Here we look at 7 films that contain arsenic. For each of them the table gives the surface energy and mean nearest-neighbour distance, calculated with PET-MAD-S 1.6 in UPET 0.3.1.

| crystal | crystal structure | film | surface energy (J/m²) | mean nearest-neighbour distance (Å) |
|---|---|---|---|---|
| In5As4N(11-20) | R3m | 4.2 Å | 0.373 | 2.4380 |
| Ga3InSb2As2(11-20) | P3m1 | 4.3 Å | 0.385 | 2.4854 |
| Al3Ga2Sb4As(11-20) | R3m | 4.3 Å | 0.525 | 2.5498 |
| AlGa2As3(11-20) | P3m1 | 8.1 Å | 0.735 | 2.4348 |
| TiAlPdAs(100) | Pmn2_1 | 3.6 Å | 1.149 | 2.4231 |
| Ir2SbAsS2(001) | P2_1 | 17.7 Å | 1.258 | 2.3874 |
| BAs(110) | zinc blende | 10.2 Å | 1.608 | 2.0362 |

The mean nearest-neighbour distance and the surface energy tend to move in opposite directions: where the mean nearest-neighbour distance is larger, the surface energy is mostly lower. Al3Ga2Sb4As(11-20) and In5As4N(11-20) are one example that goes against this tendency. Al3Ga2Sb4As(11-20) has the larger mean nearest-neighbour distance (2.5498 Å against 2.4380 Å), but its surface energy is higher: 0.525 J/m² against 0.373 J/m².